Here are 12 films that contain aluminium. We calculated their band gap and ionisation energy with AM05, using SIESTA 5.4.2. We didn't relax the structures in this step. They'd been relaxed with PBEsol before.

| crystal | crystal structure | film | band gap (eV) | ionisation energy (eV) |
|---|---|---|---|---|
| AlGaInSb3(100) | Imm2 | 8.9 Å | 0.7 | 4.45 |
| Al3InO6(0001) | – | 9 Å, In at the surface | 2.3 | 4.48 |
| AlSb(10-10) | wurtzite | 15.0 Å | 1.0 | 4.63 |
| AlGaB2N4(11-20) | P3m1 | 4.3 Å | 1.6 | 4.89 |
| AlGa2In2As5(11-20) | R3m | 8.3 Å | 1.2 | 4.92 |
| Al2GaIn2As5(11-20) | R3m | 8.3 Å | 1.2 | 4.99 |
| AlP(10-10) | wurtzite | 16.7 Å | 1.7 | 5.45 |
| AlInP2(11-20) | R3m | 4.0 Å | 2.0 | 5.52 |
| Ga3AlN4(11-20) | P3m1 | 7.9 Å | 2.0 | 5.64 |
| LiAlH4(110) | P-43m | 14.2 Å | 3.4 | 6.58 |
| Al2O3(11-20) | R3m | 6.0 Å | 4.0 | 6.77 |
| TaAlO4(010) | Pbcn | 5.6 Å | 4.4 | 7.39 |

Put the ionisation energy next to the band gap. Mostly, when one goes up, so does the other. Here's an exception. The ionisation energy of Al2GaIn2As5(11-20), 4.99 eV, is higher than the 4.48 eV of Al3InO6(0001). Even so, the band gap of Al2GaIn2As5(11-20) is smaller: 1.2 eV, where Al3InO6(0001) has 2.3 eV.